The table below lists net spin moment per atom, degree of spin polarisation near the Fermi level and formation energy for 7 crystals that contain lanthanum. These are calculated values, obtained with PBEsol using VASP 6.6.1.

```
crystal            net moment per atom (μB)  degree of spin polarisation (%)  formation energy (eV/atom)
La2TiCuO6 (Fm-3m)                       0.1                               95                      -2.806
La2MnFeO6 (R-3)                         0.1                              100                      -2.618
La2VPtO6 (P4/mmm)                       0.2                               72                      -2.334
LaVN2 (P4/mmm)                          0.4                               78                      -0.562
LaSmNi2Rh2 (Imm2)                       0.9                               74                      -0.498
LaGdNi4 (F-43m)                         1.2                               10                      -0.379
LaRu3Pb2 (P6/mmm)                       0.1                               13                       0.240
```

The highest formation energy in the table belongs to LaRu3Pb2 (0.240 eV/atom), and the lowest to La2TiCuO6 (-2.806 eV/atom). Crystals with a higher formation energy tend to have a lower degree of spin polarisation near the Fermi level, though this is a tendency rather than a strict rule. La2MnFeO6 goes against this. Its formation energy is higher than that of La2TiCuO6 (-2.618 eV/atom against -2.806 eV/atom), yet its degree of spin polarisation near the Fermi level is higher (100 % against 95 %). The 3 crystals that contain oxygen have a mean formation energy of -2.586 eV/atom, while the rest average -0.300 eV/atom.